**Calculated band gap and refractive index at 589 nm for crystals that contain aluminium**

Listed here are 14 crystals that contain aluminium together with their band gap and refractive index at 589 nm, which were obtained from r2SCAN calculations in VASP 6.6.1. No calculation is involved in the mean atomic mass, which follows from the composition given by the formula. From calculations of this kind alone, it is not clear that all of these crystals can be made, and some exist only on paper.

| crystal | structure | mean atomic mass (u) | band gap (eV) | refractive index at 589 nm |
|---|---|---|---|---|
| Ti3NbAl12 | Im-3m | 35 | 0.0 | 3.06 |
| Al7InP8 | P-3m1 | 34 | 0.0 | 5.07 |
| Hf3NbAl12 | Im-3m | 60 | 0.0 | 2.45 |
| Li8Al3GaRh4 | P-43m | 39 | 0.0 | 1.70 |
| AlGa4In3Sb8 | Pm | 102 | 0.0 | 4.38 |
| AlCuSe2 | R3m | 62 | 0.0 | 2.96 |
| Al7InAs8 | P-3m1 | 56 | 0.0 | 4.92 |
| Mn4Al5Ni | P4/mmm | 41 | 0.0 | 2.63 |
| AlAgSe2 | Amm2 | 73 | 0.0 | 2.75 |
| AlGaSbAs | Pmm2 | 73 | 0.4 | 4.03 |
| Al2Te3 | I4_1md | 87 | 2.1 | 2.79 |
| Al3GaTe2Se2S2 | P1 | 63 | 2.2 | 2.66 |
| AlGa3Te2Se2S2 | P1 | 71 | 2.2 | 2.84 |
| AlCuS2 | I-42d | 39 | 2.3 | 2.67 |

The lowest refractive index at 589 nm is found for Li8Al3GaRh4 (1.70), the highest refractive index at 589 nm for Al7InP8 (5.07). Within this set, the band gap does not follow the refractive index at 589 nm in any obvious way.

The 3 crystals that contain indium have a mean refractive index at 589 nm of 4.79, compared with 2.78 for the rest. A similar refractive index at 589 nm does not guarantee a similar band gap: AlAgSe2 and Al2Te3 have 2.75 and 2.79, respectively, but 0.0 eV and 2.1 eV.